**Calculated formation energy and degree of spin polarisation near the Fermi level of crystals that contain cadmium**

We calculated the formation energy and degree of spin polarisation near the Fermi level for 13 crystals that contain cadmium with PBE in GPAW 26.7.0. The results are given in the table. Unlike the other columns, the mean atomic mass was not calculated but taken from the chemical formula.

```
crystal             mean atomic mass (u)  formation energy (eV/atom)  degree of spin polarisation (%)
Cd3CoAgRu3 (P4mm)                  100.9                      0.3384                              3.9
Cd3CoNi3Ag (P4mm)                   85.0                      0.1990                             59.3
MnCdNiAg (P4mm)                     83.5                      0.2261                             29.1
Mn2CdFe4Pb (R-3m)                   81.6                      0.4459                             40.1
MnCdPI (P3m1)                       81.3                     -0.0608                             19.0
CdFeCo2 (P4/mmm)                    71.5                      0.1242                             54.0
Mn2CdFe4Sn (R-3m)                   70.5                      0.2904                             37.4
Cd3NiS4 (Amm2)                      65.5                     -0.4663                             71.0
Mn2CdFe4Ge (R-3m)                   64.8                      0.2193                              5.1
Mn6GaCdC2 (P4/mmm)                  53.6                     -0.0427                             29.8
Mn2ZnCdO4 (P4/mmm)                  44.0                     -1.0851                             76.2
MgCdCu2O4 (Pm)                      41.0                     -1.0247                             69.1
V2CdGeO6 (R3)                       38.3                     -1.7658                             99.9
```

Crystals with a higher formation energy mostly had a lower degree of spin polarisation near the Fermi level, though the tendency was not strict. This did not hold for Mn2CdFe4Pb and MnCdPI. Although the formation energy was higher for Mn2CdFe4Pb (0.4459 eV/atom) than for MnCdPI (-0.0608 eV/atom), the degree of spin polarisation near the Fermi level of Mn2CdFe4Pb (40.1 %) was higher than that of MnCdPI (19.0 %).

For the 3 entries that contain oxygen, the mean degree of spin polarisation near the Fermi level came to 81.7 %, whereas the other entries gave 34.9 %. The degree of spin polarisation near the Fermi level was highest for V2CdGeO6 and lowest for Cd3CoAgRu3, with values of 99.9 % and 3.9 %.